**Calculated density, mean nearest-neighbour distance and lattice parameter c for crystals of space group C222 that contain selenium**

GPAW was used to calculate the density, mean nearest-neighbour distance and lattice parameter c of 6 crystals of space group C222 that contain selenium with r2SCAN, and the results were entered in the table.

\begin{tabular}{lrrr}
\hline
crystal & density (g/cm³) & mean nearest-neighbour distance (Å) & c (Å) \\
\hline
Hg6Te4SeS & 7.681 & 2.732 & 6.426 \\
ZrHfTi2Se8 & 5.520 & 2.571 & 7.377 \\
In4Cu2AsPSe4 & 5.489 & 2.499 & 5.908 \\
Zn6Te4SeS & 5.463 & 2.511 & 5.917 \\
ZrTi3Se8 & 4.995 & 2.543 & 7.292 \\
Al4Cu2AsPSe4 & 4.186 & 2.401 & 5.557 \\
\hline
\end{tabular}

The table showed a tendency for crystals of larger lattice parameter c to have a larger mean nearest-neighbour distance. Not every crystal followed this tendency. ZrHfTi2Se8, with a lattice parameter c of 7.377 Å, had a larger lattice parameter c than Hg6Te4SeS (6.426 Å), yet its mean nearest-neighbour distance of 2.571 Å was smaller than the 2.732 Å of Hg6Te4SeS. The lattice parameter c ranged from 5.557 Å for Al4Cu2AsPSe4 to 7.377 Å for ZrHfTi2Se8.